Calculations with HSE06@PBE in GPAW 26.7.0 were carried out for 14 sheets that contain selenium. The resulting ionisation energy, minimum direct gap and electron affinity are summarized in the table. The geometries used here had been obtained beforehand by relaxation with rev-vdW-DF2.

| crystal | form | ionisation energy (eV) | minimum direct gap (eV) | electron affinity (eV) |
|---|---|---|---|---|
| PtSnSe2S2 | single layer | 5.958 | 1.8 | 4.5 |
| Sb2Se3 | 2 layers | 5.308 | 1.4 | 4.1 |
| Sn2TeSe | single layer | 4.302 | 1.0 | 3.3 |
| MoSe2 | parallel, Se over Se | 5.440 | 2.1 | 3.5 |
| PtSnSe4 | single layer | 6.021 | 1.8 | 4.2 |
| Ge4TeSe3 | 2 layers | 4.446 | 1.0 | 3.5 |
| PdSeO3 | single layer | 6.331 | 2.8 | 3.8 |
| Sb4Te5Se | single layer | 5.066 | 1.2 | 4.1 |
| GeSnSe2 | 4 layers | 4.900 | 1.3 | 3.9 |
| PtSn3Se8 | single layer | 6.223 | 1.4 | 4.8 |
| Ge2Sb2Se5 | single layer | 5.419 | 1.0 | 4.5 |
| Sb4Te3Se3 | 2 layers | 5.009 | 0.6 | 4.5 |
| PbSeO3 | single layer | 6.819 | 5.0 | 2.0 |
| PbSe | 2 layers | 4.783 | 1.6 | 3.2 |

Crystals with a larger minimum direct gap tend to have a higher ionisation energy as well. Counter to the trend, PbSe shows an ionisation energy of 4.783 eV, which is lower than the 5.419 eV found for Ge2Sb2Se5, even though PbSe has the larger minimum direct gap (1.6 eV against 1.0 eV). The minimum direct gap is largest for PbSeO3 (5.0 eV) and smallest for Sb4Te3Se3 (0.6 eV).